Maximum atomic spin moment, defect formation energy and maximum shift of a host atom of aluminium vacancies

Calculated values (r2SCAN, VASP) of the maximum atomic spin moment, defect formation energy and maximum shift of a host atom for 7 aluminium vacancies follow.

| crystal | crystal structure | defect | max. spin moment of an atom (μB) | defect formation energy (eV) | max. shift of a host atom (Å) |
|---|---|---|---|---|---|
| AlNi3 | Cu3Au type | Al vacancy, cell of 31 atoms | 0.44 | 2.0 | 0.0 |
| Al5GaP6 | Cm | Al vacancy (site 3 of 5), cell of 35 atoms | 0.30 | 5.4 | 0.0 |
| BaAlBO3F2 | P-62c | Al vacancy, cell of 47 atoms | 0.66 | 12.9 | 0.2 |
| HfTiAl4O10 | Amm2 | Al vacancy (site 1 of 2), cell of 47 atoms | 0.65 | 12.6 | 0.3 |
| AlGa2InO6 | R3 | Al vacancy, cell of 39 atoms | 0.53 | 13.5 | 0.3 |
| Al2GaInN4 | Pm | Al vacancy (site 2 of 2), cell of 31 atoms | 0.48 | 9.0 | 0.3 |
| ScAl2InO6 | R3 | Al vacancy (site 2 of 2), cell of 39 atoms | 0.50 | 13.0 | 0.4 |

On the whole, sorting by maximum atomic spin moment also sorts by defect formation energy, with some departures. Compare the Al vacancy in BaAlBO3F2 with the Al vacancy in AlGa2InO6: maximum atomic spin moment 0.66 μB against 0.53 μB, defect formation energy 12.9 eV against 13.5 eV. The maximum atomic spin moment of the Al vacancy in BaAlBO3F2 is larger, yet its defect formation energy is lower.

The 4 crystals that contain oxygen have a mean maximum atomic spin moment of 0.58 μB, the others one of 0.41 μB. The largest maximum atomic spin moment in the table belongs to the Al vacancy in BaAlBO3F2 (0.66 μB), the smallest to the Al vacancy in Al5GaP6 (0.30 μB).

The defects are neutral, and their energies refer to atoms exchanged with the pure elements.